Band gaps across crystals that contain aluminium

The table lists the band gaps of 21 crystals that contain aluminium, which we calculate with PBEsol+D3(BJ) in GPAW 26.7.0. We use crystal structures that were previously relaxed with PBEsol. Only the mean atomic mass derives from the formula itself, not from the calculations.

```
crystal             mean atomic mass (u)  band gap (eV)
AlB3N4 (Amm2)                      14.43          3.043
LiAlO2 (P4_12_12)                  16.48          4.643
Al2O3 (R-3c)                       20.39          6.041
KAlSiO4 (P6_3)                     22.59          4.552
Al2GaN3 (P6_3mc)                   27.62          3.252
AlGa2BN4 (Amm2)                    29.16          2.480
AlGa2N3 (Cc)                       34.74          2.555
Al2GaAsN2 (I-4m2)                  37.77          0.000
AlCuCl4 (P-42c)                    38.72          2.591
AlAgO2 (P6_3/mmc)                  41.71          1.558
Al3Ga2InP6 (Cm)                    43.42          1.387
AlGaAsP (Pmc2_1)                   50.65          1.038
Al2InAs3 (P3m1)                    65.59          0.797
AlGa2In2As3P2 (Cm)                 68.28          0.616
AlSb (Cm)                          74.37          0.000
AlGaIn2Se6 (P-6m2)                 80.02          0.000
AlGaIn2Se6 (R3)                    80.02          0.000
AlGaInSbAs2 (C2)                   80.52          0.224
Al2InSb2As (P3m1)                  81.20          0.234
AlInHgTe4 (I-4)                   121.83          0.972
AlGaBi2 (P3m1)                    128.67          0.000
```

For the 4 crystals that contain oxygen, we find a mean band gap of 4.199 eV. The remaining crystals average 1.129 eV. Crystals with a larger band gap tend to have a lower mean atomic mass, although the trend is not strict. Compared with Al2GaAsN2, AlInHgTe4 has a larger band gap (0.972 eV against 0.000 eV) but a higher mean atomic mass (121.83 u against 37.77 u), contrary to the trend.